Calculated values of maximum atomic spin moment and volume per atom for crystals that contain calcium

Using PBE+U in VASP 6.6.1, we calculate the maximum atomic spin moment and volume per atom for each of 13 crystals that contain calcium. The table shows the values.

| crystal | structure | max. spin moment of an atom (μB) | volume per atom (Å³) |
|---|---|---|---|
| CaVF7 | P2_1/m | 0.00 | 12.94 |
| CaV4CdO8 | Pmmn | 1.84 | 12.55 |
| Ca2VSi2O8 | P4bm | 1.04 | 13.47 |
| CaNi2SnO6 | Amm2 | 1.44 | 11.07 |
| Ca3ScFeO6 | R-3c | 4.22 | 12.50 |
| CaZn3Cr4O12 | Im-3 | 2.27 | 10.17 |
| CaLuVO4 | Aem2 | 1.85 | 12.44 |
| Ca3CoSi2O8 | C2/c | 2.75 | 12.21 |
| Ca2Fe2SiO7 | P2_1 | 4.21 | 13.77 |
| Ca2FeReO6 | P2_1/c | 3.71 | 12.06 |
| Ca2Cr2GeO7 | P-42_1m | 2.83 | 14.00 |
| CaTa2Mn2O9 | Cmc2_1 | 3.94 | 12.89 |
| CaMn3Pt4O12 | Immm | 4.50 | 11.57 |

The volume per atom ranges from 10.17 Å³ for CaZn3Cr4O12 to 14.00 Å³ for Ca2Cr2GeO7. For these crystals, the volume per atom tells us little about the maximum atomic spin moment: the two show no clear relation. With almost equal volume per atom, 12.50 Å³ for Ca3ScFeO6 and 12.44 Å³ for CaLuVO4, the two crystals still differ clearly in maximum atomic spin moment (4.22 μB and 1.85 μB).